**Table of lattice parameter c, volume per atom and density for crystals of space group Fddd**

The table below lists lattice parameter c, volume per atom and density for 7 crystals of space group Fddd, calculated with TM in VASP. The mean atomic mass is fixed by the formula and is not an output of the calculations.

| crystal | c (Å) | volume per atom (Å³) | density (g/cm³) | mean atomic mass (u) |
|---|---|---|---|---|
| Nb | 9.824 | 18.155 | 8.50 | 92.9 |
| Ti | 9.406 | 17.107 | 4.65 | 47.9 |
| Mo | 8.913 | 15.869 | 10.04 | 96.0 |
| TiSi2 | 8.508 | 13.751 | 4.19 | 34.7 |
| Al2Ru | 8.775 | 13.668 | 6.28 | 51.7 |
| V | 8.864 | 13.479 | 6.28 | 50.9 |
| WSi2 | 8.907 | 13.272 | 10.01 | 80.0 |

Of all entries, Mo shows the highest density (10.04 g/cm³) and TiSi2 the lowest (4.19 g/cm³). Crystals with a higher mean atomic mass tend to have a higher density as well, though not in every case.

For Nb and WSi2 the order is different: Nb has the higher mean atomic mass (92.9 u versus 80.0 u), while its density (8.50 g/cm³) is lower than that of WSi2 (10.01 g/cm³). The lower density of Nb compared with WSi2 is explained by volume alone. Each atom of Nb occupies 18.155 Å³ on average, against 13.272 Å³ in WSi2, and this outweighs its heavier atoms, because density is mean atomic mass over volume per atom.